We calculated the mean nearest-neighbour distance and density of 6 crystals that contain silver with PET-OMAD-S in UPET. The table gives the values.

| crystal | structure | mean nearest-neighbour distance (Å) | density (g/cm³) |
|---|---|---|---|
| Ag2SiO3 | Cmcm | 1.806 | 5.7 |
| CuAg2SbSe4 | Fmm2 | 2.462 | 6.0 |
| Mg4AgAs3 | P-6m2 | 2.709 | 4.1 |
| Ga2CuAgSe4 | P1 | 2.394 | 5.6 |
| Ag2SnPbO4 | P-6m2 | 2.175 | 7.6 |
| KAgTe | P4/nmm | 3.083 | 5.2 |

A larger mean nearest-neighbour distance tended to go with a lower density in this set. Comparing CuAg2SbSe4 with Ag2SiO3 went against the tendency: the mean nearest-neighbour distance of CuAg2SbSe4 was larger (2.462 Å against 1.806 Å), yet its density was higher (6.0 g/cm³ against 5.7 g/cm³). In this set, the mean nearest-neighbour distance was largest for KAgTe, with 3.083 Å, and smallest for Ag2SiO3, with 1.806 Å.